Density, mean nearest-neighbour distance and formation energy for a set of crystals that contain tin

The density, mean nearest-neighbour distance and formation energy of 8 crystals that contain tin were calculated with VASP 6.6.1 at the PBE level and are collected in the table. The mean atomic mass is not a calculated result but follows from the formula.

| crystal | mean atomic mass (u) | density (g/cm³) | mean nearest-neighbour distance (Å) | formation energy (eV/atom) |
|---|---|---|---|---|
| Si4GeSn2C5 (Pm) | 40 | 4.815 | 1.9748 | 0.2946 |
| SnO2 (I4/m) | 50 | 5.296 | 2.0849 | -1.5772 |
| SrHfTiSnO6 (F-43m) | 53 | 6.663 | 2.1569 | -2.7980 |
| Ge2Sn5C3 (Imm2) | 77 | 6.142 | 2.3011 | 0.6218 |
| Si3GeSn4 (Cm) | 79 | 4.641 | 2.5229 | 0.1317 |
| CuSn4 (Ccce) | 108 | 7.258 | 2.7966 | 0.0240 |
| CaSc2Sn2 (P4mm) | 73 | 3.439 | 2.9257 | -0.2730 |
| SnPb3Te2Se2 (I4/mmm) | 144 | 7.413 | 3.1561 | -0.4168 |

- Crystals with a larger mean nearest-neighbour distance tend to have a higher mean atomic mass as well.
- The tendency does not hold for CaSc2Sn2 against Si3GeSn4: the mean nearest-neighbour distance is larger for CaSc2Sn2 (2.9257 Å against 2.5229 Å), whereas its mean atomic mass is lower (73 u against 79 u).
- Of these crystals, SnPb3Te2Se2 has the largest mean nearest-neighbour distance, at 3.1561 Å, whilst Si4GeSn2C5 has the smallest mean nearest-neighbour distance, at 1.9748 Å.

Some of these crystals exist only on paper, and calculations of this sort do not show which of them can be made.